In the table that follows, 6 point defects in crystals that contain lead are listed together with their maximum atomic spin moment and gap between filled and empty levels. These values were not measured but calculated, with PBEsol in CP2K. The atomic positions and cells had been relaxed with PBE before the present calculations were made.

```
crystal,crystal structure,defect,max. spin moment of an atom (μB),gap between filled and empty levels (eV)
BaSn2PbF8,–,"F vacancy (site 4 of 4), sheet, cell of 23 atoms",0.92,1.2
PbTiO3,I4/m,"In-doped, cell of 40 atoms",0.76,0.5
MgSn2PbO6,R3,"N-doped, cell of 30 atoms",0.37,0.2
PbSe,rock salt,"Se-on-Pb antisite, cell of 32 atoms",0.00,0.0
NbAlPb2O6,Pmm2,16.7% N,0.70,0.0
SrTi2PbO6,Pmm2,"Ti vacancy, cell of 29 atoms",0.00,0.0
```

In most cases, a crystal with a larger maximum atomic spin moment than another also had a larger gap between filled and empty levels. One exception was NbAlPb2O6 with 16.7% N: its maximum atomic spin moment was larger than that of N-doped MgSn2PbO6 (0.70 μB against 0.37 μB), yet its gap between filled and empty levels, 0.0 eV, was smaller than the 0.2 eV of N-doped MgSn2PbO6.